**Summary of computed volume per atom, minimum optical phonon frequency and elastic constant C13 for crystals of space group P3m1**

We calculated the volume per atom, minimum optical phonon frequency and elastic constant C13 of 13 crystals of space group P3m1 with SevenNet-0 as implemented in SevenNet 0.13.0, and the values are collected in the table.

| crystal | volume per atom (Å³) | min. optical phonon at Γ (cm⁻¹) | C13 (GPa) |
|---|---|---|---|
| AlB3As2N2 | 11.11 | 81 | 93 |
| CoNiPd | 12.65 | 73 | 129 |
| Ti2Cu3Ag | 14.84 | 47 | 80 |
| Al6CoNiRu | 15.72 | 80 | 108 |
| AuBS2 | 15.96 | 48 | 102 |
| ZrSi5Ge3C3 | 16.35 | 33 | 109 |
| Mn3Ni2PtSb3 | 18.33 | 42 | 87 |
| Li6In5Sn | 20.91 | 15 | 27 |
| InAgAuPd | 21.27 | 76 | 71 |
| Zn2CdHgS4 | 23.30 | 32 | 38 |
| Si7Ge3Sn2 | 23.31 | 32 | 42 |
| CdSn2Te2Se | 29.50 | 21 | 36 |
| Hg2BiI | 35.66 | 16 | 25 |

The minimum optical phonon frequency ranged from 15 cm⁻¹ for Li6In5Sn to 81 cm⁻¹ for AlB3As2N2. When the crystals were compared pairwise, the one with the higher minimum optical phonon frequency usually had the smaller volume per atom.

For InAgAuPd and Ti2Cu3Ag, the relation was reversed: InAgAuPd had the higher minimum optical phonon frequency (76 cm⁻¹, compared with 47 cm⁻¹), yet its volume per atom (21.27 Å³) was larger than that of Ti2Cu3Ag (14.84 Å³). An additional deviation was observed between Si7Ge3Sn2 and Li6In5Sn. Compared with Li6In5Sn, Si7Ge3Sn2 showed a higher minimum optical phonon frequency (32 cm⁻¹ against 15 cm⁻¹), while its volume per atom was larger (23.31 Å³ against 20.91 Å³).